Crystals of space group R-3m that contain sulfur and their computed band gaps

For 11 crystals of space group R-3m that contain sulfur I ran LDA calculations in GPAW 26.7.0. The table shows the resulting band gaps. I took the crystal structures from an earlier relaxation with PBE and did not relax them again. The average atomic mass is fixed by the formula, so it doesn't depend on the calculations.

```
crystal     band gap (eV)  mean atomic mass (u)
Mg2Al3InS8            1.6                 35.78
CaTi4S8               0.0                 37.54
Mn3Co3S8              0.0                 42.72
MnS                   0.3                 43.50
KYS2                  2.2                 48.03
KSbS2                 0.8                 56.24
Ge2SeS                0.0                 64.07
KBiS2                 1.3                 78.05
CrAuS2                0.4                 78.27
Cd2SeS                0.0                 83.96
Sn2SeS                0.0                 87.11
```

KBiS2 and CrAuS2 are a good example that a similar mean atomic mass doesn't mean a similar band gap. The mean atomic mass values are 78.05 u and 78.27 u, the band gap values 1.3 eV and 0.4 eV. As far as I can tell, the band gap doesn't follow the mean atomic mass here, in either direction. The 3 crystals that contain potassium have a mean band gap of 1.4 eV, the others one of 0.3 eV.